We report the effective hole mass and band gap of 6 crystals that contain tin. The values were obtained from PBEsol calculations in GPAW. The crystal structures had been relaxed beforehand with a different method, LDA.

\begin{tabular}{lrr}
\hline
crystal & hole mass (mₑ) & band gap (eV) \\
\hline
La2SnPbO6 (R3) & 2.0 & 2.56 \\
SiGeSn2O8 (Immm) & 1.3 & 1.70 \\
GeSnO3 (Amm2) & 1.4 & 1.47 \\
Zr2SnPbO6 (Pmm2) & 0.5 & 1.46 \\
K2SnBiAsS6 (P3) & 0.8 & 1.36 \\
SnSiO3 (Amm2) & 1.1 & 0.90 \\
\hline
\end{tabular}

There is a tendency for the effective hole mass to be larger where the band gap is larger. A departure from this pattern appears for Zr2SnPbO6 and SnSiO3. The band gap is larger for Zr2SnPbO6 (1.46 eV) than for SnSiO3 (0.90 eV), yet the effective hole mass is smaller for Zr2SnPbO6 (0.5 mₑ) than for SnSiO3 (1.1 mₑ). A similar band gap does not guarantee a similar effective hole mass. GeSnO3 and Zr2SnPbO6 have a band gap of 1.47 eV and 1.46 eV but an effective hole mass of 1.4 mₑ and 0.5 mₑ.

Not all crystals considered here are necessarily possible to make. Some exist only on paper, and calculations of this kind do not decide the question.